## Crystals of space group R32: calculated Debye temperature, Young's modulus and volume per atom

The following data cover 14 crystals of space group R32. For each crystal they give the Debye temperature, Young's modulus and volume per atom, calculated with PET-OMat-S in UPET.

| crystal | elastic Debye temperature (K) | Young's modulus (GPa) | volume per atom (Å³) |
|---|---|---|---|
| Au5Sb | 131.77 | 50.29 | 19.170 |
| Mn2FeTe3 | 221.99 | 59.46 | 21.595 |
| SiO2 | 484.41 | 72.69 | 16.399 |
| Ni3SeS | 359.65 | 121.10 | 14.253 |
| Ti3Ta3Al2 | 290.18 | 121.21 | 17.134 |
| V3S2 | 429.11 | 130.84 | 14.379 |
| Ti3Al2Mo3 | 413.46 | 162.78 | 15.830 |
| Co5Mo3 | 366.06 | 169.78 | 12.484 |
| TiCo5 | 432.75 | 187.14 | 11.391 |
| Al5Mo | 632.46 | 230.65 | 15.424 |
| Cr3Ga2Mo3 | 463.96 | 256.08 | 13.746 |
| AlMo2N3 | 604.71 | 295.48 | 9.762 |
| Mn3Fe8Co | 562.75 | 302.51 | 10.277 |
| TaW2N3 | 495.96 | 428.91 | 10.591 |

In most cases, a higher Debye temperature goes with a higher Young's modulus. SiO2 runs against this tendency when compared with Co5Mo3. Its Debye temperature is higher, with 484.41 K as opposed to 366.06 K. Its Young's modulus, however, is lower, with 72.69 GPa as opposed to 169.78 GPa. Al5Mo likewise breaks the pattern relative to TaW2N3. It has the higher Debye temperature of the two, 632.46 K compared with 495.96 K. Its Young's modulus is nonetheless lower, 230.65 GPa compared with 428.91 GPa. Al5Mo shows the highest Debye temperature in the table, with 632.46 K. Au5Sb lies at the other end, with 131.77 K.